## Results for films with (0001) faces: mean nearest-neighbour distance and surface energy

For 10 films with (0001) faces, the mean nearest-neighbour distance and surface energy were calculated with CHGNet 0.3.0. The calculations were performed with the chgnet package, and the results are collected in the table.

```
crystal       crystal structure    film  mean nearest-neighbour distance (Å)  surface energy (J/m²)
Cu(0001)                    hcp   8.2 Å                                2.522                  0.842
La(0001)               P6_3/mmc  21.2 Å                                3.704                  0.449
Mg2Au3(0001)              P-3m1   5.6 Å                                2.743                  0.159
Fe2O3(0001)                R-3c   8.8 Å                                1.940                  0.764
Tl(0001)                    hcp  11.1 Å                                3.448                  0.180
Sb(0001)                   R-3m  14.7 Å                                2.909                  0.180
Y2O3(0001)                P-3m1   5.8 Å                                2.295                  0.634
TaGe2(0001)              P6_222   6.8 Å                                2.695                  0.766
SiO2(0001)               P3_221  11.0 Å                                1.601                  2.150
Mn3Sn(0001)            P6_3/mmc   4.3 Å                                2.687                  1.197
```

In general, a higher surface energy is accompanied by a smaller mean nearest-neighbour distance. An exception to this trend is La(0001): its surface energy is higher than that of Mg2Au3(0001) (0.449 J/m² vs 0.159 J/m²), yet its mean nearest-neighbour distance is larger (3.704 Å vs 2.743 Å). The surface energy is highest for SiO2(0001) (2.150 J/m²) and lowest for Mg2Au3(0001) (0.159 J/m²). The mean surface energy amounts to 1.183 J/m² for the 3 crystals that contain oxygen and to 0.539 J/m² for all other crystals in the table.